Here I collect 14 films with (001) faces together with their electron affinity and band gap. All values come from my own r2SCAN+rVV10 calculations in the unnamed plane-wave code.

```
crystal,crystal structure,film,electron affinity (eV),band gap (eV)
BeO(001),P4_2/mnm,12.1 Å,1.17,6.129
MgO(001),rock salt,12.6 Å,1.23,4.239
NaMgF3(001),Pnma,5.4 Å,1.68,6.501
SrGeF6(001),Fm-3m,12.6 Å,2.37,6.828
BaMoO4(001),I4_1/a,9.5 Å,2.79,4.395
ZrSiO4(001),I4_1/a,10.5 Å,3.17,4.558
PbS(001),rock salt,18.1 Å,3.20,1.390
TaInO4(001),P2/c,5.2 Å,3.81,3.393
MoPbO4(001),I4_1/a,15.4 Å,4.38,2.799
TiO2(001),I4_1/amd,21.5 Å,4.72,1.745
CdO(001),P4_2/mnm,5.4 Å,4.92,0.688
ZnMoO4(001),P2/c,7.3 Å,5.27,2.644
ZnGeO3(001),Pnma,10.0 Å,5.31,2.019
NbNiO4(001),P2/c,9.9 Å,7.00,0.574
```

Where the electron affinity is larger, the band gap is mostly smaller. Compare ZnMoO4(001) and PbS(001). The electron affinity is 5.27 eV for ZnMoO4(001) and 3.20 eV for PbS(001), the band gap 2.644 eV and 1.390 eV. Here the crystal with the larger electron affinity has the larger band gap, contrary to the trend.

Another exception I want to point out is SrGeF6(001) against BeO(001): SrGeF6(001) has the larger electron affinity (2.37 eV versus 1.17 eV), but its band gap of 6.828 eV is larger than the 6.129 eV of BeO(001). If we sort the table by band gap, NbNiO4(001) comes at one end with 0.574 eV and SrGeF6(001) at the other with 6.828 eV.